**Formation energy, density and mean nearest-neighbour distance in a set of crystals that contain gallium**

Each row is one of 8 crystals that contain gallium. The formation energy, density and mean nearest-neighbour distance come from calculations with PET-MAD-S 1.6. The program was UPET. Calculations like these do not tell us whether every crystal here can be made. Some exist only on paper.

| crystal | structure | formation energy (eV/atom) | density (g/cm³) | mean nearest-neighbour distance (Å) |
|---|---|---|---|---|
| CaGa2P2 | R-3m | -0.811 | 3.83 | 2.53 |
| Al8GaInAs10 | Cm | -0.570 | 4.08 | 2.46 |
| GaAl3As4 | R3m | -0.572 | 4.08 | 2.46 |
| Ga3P2N | Cc | -0.436 | 4.70 | 2.10 |
| YAlGa2N4 | Pm | -1.047 | 5.11 | 1.94 |
| AlGa2SbN4 | Pm | -0.377 | 5.72 | 1.93 |
| ZnGaAuSe3 | Cm | -0.521 | 6.55 | 2.43 |
| MgGaAu | I-4m2 | -0.111 | 7.66 | 2.62 |

MgGaAu has the highest density in the table, at 7.66 g/cm³. CaGa2P2 has the lowest density, at 3.83 g/cm³. Compare the density with the formation energy. In most cases the crystal whose density is higher also has the higher formation energy. YAlGa2N4 is an exception. Its density is higher than that of Al8GaInAs10 (5.11 g/cm³ against 4.08 g/cm³). Yet its formation energy is lower: -1.047 eV/atom against -0.570 eV/atom.